### Maximum gap near the Fermi level and distance to the site's neighbours of point defects in crystals that contain carbon

For 14 point defects in crystals that contain carbon, the maximum gap near the Fermi level and distance to the site's neighbours were calculated at the HSE06 level using the unnamed code. The results are collected in the following table.

| crystal | crystal structure | defect | max. gap near the Fermi level (eV) | mean distance to neighbours (Å) |
|---|---|---|---|---|
| Mg2C | antifluorite | 2.5% Se | 1.20 | 2.35 |
| Sc4C3 | I-43d | Pb-doped, cell of 28 atoms | 0.67 | 2.32 |
| LaCO | C2/m | Y-doped, cell of 24 atoms | 4.45 | 2.31 |
| Al4CO4 | Cmc2_1 | 12.5% Pb | 1.57 | 2.30 |
| CdCN2 | R-3m | 25% Ga | 1.36 | 2.28 |
| CuBC4N4 | P-43m | Ag-doped, cell of 40 atoms | 4.78 | 2.25 |
| Hf2CN4 | P-3m1 | Bi-doped, cell of 28 atoms | 2.23 | 2.20 |
| SiC | R3m | 3.12% Ga | 2.24 | 2.00 |
| Al6C3N2 | R-3m | Ga-doped, cell of 44 atoms | 0.33 | 1.93 |
| AgCSN | Pnnm | 12.5% Se | 3.34 | 1.81 |
| Al4C3 | R-3m | Se-doped, cell of 49 atoms | 0.71 | 1.80 |
| ZnCN2 | I-42d | Ga-doped, cell of 32 atoms | 1.94 | 1.76 |
| Y2C3N6 | C2/m | Ga-doped, cell of 33 atoms | 2.97 | 1.72 |
| CaC2 | C2/m | Si-doped, cell of 72 atoms | 2.15 | 1.67 |

The distance to the site's neighbours ranges from 1.67 Å for Si-doped CaC2 to 2.35 Å for Mg2C with 2.5% Se. The maximum gap near the Fermi level and the distance to the site's neighbours show no clear relation in this table.